The table lists the maximum atomic spin moment and maximum gap near the Fermi level of 21 point defects in crystals that contain oxygen, calculated with WC in SIESTA 5.4.2. The structures used here were obtained from an earlier relaxation with PBE.

| crystal | crystal structure | defect | max. spin moment of an atom (μB) | max. gap near the Fermi level (eV) |
|---|---|---|---|---|
| CaMn2O4 | Fddd | Co-doped, cell of 28 atoms | 3.56 | 0.21 |
| CdSnO3 | C2/m | Sn vacancy, cell of 29 atoms | 0.86 | 0.35 |
| Sr2LaFeO6 | R-3 | Na-doped, cell of 30 atoms | 2.42 | 0.62 |
| Mg2ZnO3 | Immm | 6.67% As | 0.50 | 0.98 |
| La2CrAlO6 | R-3 | Cr vacancy, cell of 39 atoms | 1.92 | 1.12 |
| CrInH2O4 | Pm | Hg-doped, cell of 32 atoms | 2.64 | 1.17 |
| HfTiO4 | I-4m2 | V-doped, cell of 30 atoms | 0.85 | 1.41 |
| MgZnSn2O6 | R3 | Sn vacancy (site 2 of 2), cell of 39 atoms | 0.56 | 1.45 |
| Na2TaNbO6 | R3 | N-doped, cell of 30 atoms | 0.60 | 1.47 |
| SiGeO4 | C222_1 | P-doped, cell of 24 atoms | 0.78 | 1.64 |
| Li2TaNbO6 | R3 | Nb vacancy, cell of 39 atoms | 1.00 | 2.04 |
| KNbO3 | R3m | Ti-doped, cell of 35 atoms | 0.09 | 2.16 |
| Cd2SeSO8 | Pm | Cd vacancy (site 2 of 2), cell of 23 atoms | 0.44 | 2.34 |
| TaNbAl2N4O2 | P1 | Al vacancy (site 1 of 2), cell of 29 atoms | 0.88 | 2.37 |
| ZrTiO4 | P2_1 | Nb-doped, cell of 24 atoms | 0.29 | 2.45 |
| YTaO4 | P2/c | N-doped, cell of 24 atoms | 0.52 | 2.58 |
| Mg2As2O7 | C2/m | Si-doped, cell of 33 atoms | 0.40 | 2.88 |
| Al2O3 | R-3 | 6.25% Ge | 0.34 | 3.04 |
| YTaSi2O8 | I-4m2 | H interstitial, cell of 37 atoms | 0.31 | 3.31 |
| Mg4SiGeO8 | P3m1 | Mg vacancy (site 1 of 2), cell of 27 atoms | 0.36 | 3.52 |
| YScB2O6 | R-3 | B vacancy, cell of 39 atoms | 0.57 | 3.65 |

Among these crystals, the maximum atomic spin moment of Co-doped CaMn2O4 is largest, at 3.56 μB. That of Ti-doped KNbO3 is smallest, at 0.09 μB. Crystals with a larger maximum gap near the Fermi level tend to have a smaller maximum atomic spin moment. Compared with Ti-doped KNbO3, the B vacancy in YScB2O6 has a larger maximum gap near the Fermi level, 3.65 eV against 2.16 eV, and nevertheless a larger maximum atomic spin moment, 0.57 μB against 0.09 μB.